We start from 9 point defects in crystals that contain hafnium. For each of them the table gives the change in volume per atom, distance to the site's neighbours and density of states near the Fermi level, calculated at the r2SCAN level with VASP.

```
crystal     crystal structure                      defect  change in volume (%)  mean distance to neighbours (Å)  DOS within 0.4 eV of the Fermi level (states/eV per atom)
HfTi2CN2                 P3m1                       25% P                 8.910                           2.5666                                                      0.312
Hf4Co7Ge6               Im-3m                    14.3% Ni                 0.883                           2.5051                                                      0.547
HfTi3N2                  Amm2                    16.7% Sn                 4.046                           2.4381                                                      0.492
HfNb3C4                  R-3m  Zr-doped, cell of 32 atoms                 0.307                           2.3082                                                      0.316
Hf5TiC2N4                C2/m                      10% Zr                 0.402                           2.2994                                                      0.273
Hf2TiC3                 P-3m1  Zr-doped, cell of 24 atoms                 2.138                           2.2953                                                      0.127
Hf3Ta2NbC6               Pmm2                     16.7% N                −0.894                           2.2673                                                      0.271
ZrHfNbN3                 Imm2                      20% Ta                −0.051                           2.2267                                                      0.315
HfTiCN                    R3m  Ta-doped, cell of 28 atoms                −0.718                           2.2190                                                      0.288
```

Crystals with a larger change in volume per atom mostly have a larger distance to the site's neighbours as well, although this is a tendency rather than a strict rule. Zr-doped Hf2TiC3 and Zr-doped HfNb3C4 go against this. The change in volume per atom is larger for Zr-doped Hf2TiC3 (2.138 %) than for Zr-doped HfNb3C4 (0.307 %), whereas the distance to the site's neighbours of Zr-doped Hf2TiC3, 2.2953 Å, is smaller than that of Zr-doped HfNb3C4, 2.3082 Å.

The distance to the site's neighbours ranges from 2.2190 Å for Ta-doped HfTiCN to 2.5666 Å for HfTi2CN2 with 25% P. Split the table into the 3 crystals that contain niobium and the rest. The mean distance to the site's neighbours is 2.2674 Å in the first group and 2.3872 Å in the second.